The following table covers 6 crystals that contain vanadium and gives their net spin moments per atom as calculated with LDA in GPAW. The structures are relaxed with PBE+D3(BJ) first and then used as they are. The formula alone sets the mean atomic mass, so this column is not a calculated result.

```
crystal   structure  net moment per atom (μB)  mean atomic mass (u)
VMoSe3S        P3m1                      0.07                 69.31
VWTeS3         P3m1                      0.00                 76.43
ScVTe10        Amm2                      0.06                114.32
VSn4SeS9       P3m1                      0.07                 59.55
VWS4          P-6m2                      0.00                 60.50
VW2MoSe8      P-6m2                      0.04                 95.53
```

These results do not tie the net spin moment per atom to the mean atomic mass in any consistent way. The mean atomic mass hardly separates VSn4SeS9 (59.55 u) from VWS4 (60.50 u), while the net spin moment per atom does: 0.07 μB against 0.00 μB.